# The birefringence, maximum zone-centre phonon frequency without LO shift, elastic constant C33 and transverse speed of sound of crystals that contain nitrogen, as calculated

For 8 crystals that contain nitrogen, I calculated the birefringence, maximum zone-centre phonon frequency without LO shift, elastic constant C33 and transverse speed of sound with PBEsol in the unnamed code, and the results are in the table below.

| crystal | structure | birefringence, extraordinary less ordinary index | max. phonon at Γ, no LO shift (cm⁻¹) | C33 (GPa) | transverse speed of sound (km/s) |
|---|---|---|---|---|---|
| Al4GaN5 | R-3m | -0.002 | 828.8 | 642 | 6.53 |
| Al4GaN5 | R3m | -0.003 | 837.5 | 428 | 5.47 |
| MgGeN2 | R-3m | -0.204 | 670.0 | 433 | 5.28 |
| Sc2AlInN4 | R-3m | -0.033 | 673.3 | 423 | 4.74 |
| Ge3N4 | P6_3/m | 0.026 | 890.1 | 408 | 3.90 |
| Sr2SiGeN4 | I-4 | -0.098 | 833.3 | 125 | 3.60 |
| Cd2SiGeN4 | I-4 | -0.047 | 831.7 | 207 | 3.53 |
| Zr3Si3N8 | P-6 | 0.089 | 949.9 | 294 | 2.70 |

In terms of transverse speed of sound, the range runs from 2.70 km/s for Zr3Si3N8 up to 6.53 km/s for Al4GaN5 (R-3m). Crystals with a higher transverse speed of sound mostly have a higher elastic constant C33 as well, though not in every case. Sr2SiGeN4 doesn't follow this. Its transverse speed of sound is higher than that of Zr3Si3N8 (3.60 km/s against 2.70 km/s), yet its elastic constant C33, 125 GPa, is lower than the 294 GPa of Zr3Si3N8.